This table summarizes maximum zone-centre phonon frequency without LO shift and lattice parameter a of 12 crystals of space group P-6m2 that contain selenium, as computed at the GFN1-xTB level with tblite. Mean atomic mass is derived from composition, not from the calculations.

| crystal | max. phonon at Γ, no LO shift (cm⁻¹) | mean atomic mass (u) | a (Å) |
|---|---|---|---|
| TiMoSe2S2 | 343.76 | 61.0 | 3.358 |
| TiWMo2Se8 | 296.42 | 87.9 | 3.368 |
| WMoSe4 | 304.82 | 99.3 | 3.326 |
| W2Se3S | 415.16 | 106.1 | 3.260 |
| TaWMo2Se8 | 300.44 | 99.0 | 3.342 |
| Ti3SeS2 | 275.81 | 47.8 | 3.334 |
| WMoSe2S2 | 436.19 | 83.6 | 3.265 |
| ZrWSe4 | 271.03 | 98.5 | 3.508 |
| TaMo3Se8 | 291.89 | 91.7 | 3.379 |
| WSeS | 444.07 | 98.3 | 3.238 |
| ZrW3Se8 | 299.42 | 106.2 | 3.394 |
| HfW3Se4S4 | 413.73 | 97.8 | 3.344 |

- We find the smallest lattice parameter a for WSeS, 3.238 Å, and the largest for ZrWSe4, 3.508 Å.
- Where the maximum zone-centre phonon frequency without LO shift is higher, the lattice parameter a is usually smaller.
- An exception is TiMoSe2S2, whose maximum zone-centre phonon frequency without LO shift of 343.76 cm⁻¹ exceeds that of Ti3SeS2 (275.81 cm⁻¹), yet whose lattice parameter a (3.358 Å) is larger than that of Ti3SeS2 (3.334 Å).
- Crystals that contain sulfur (6 in total) have a mean lattice parameter a of 3.300 Å, against 3.386 Å for the others.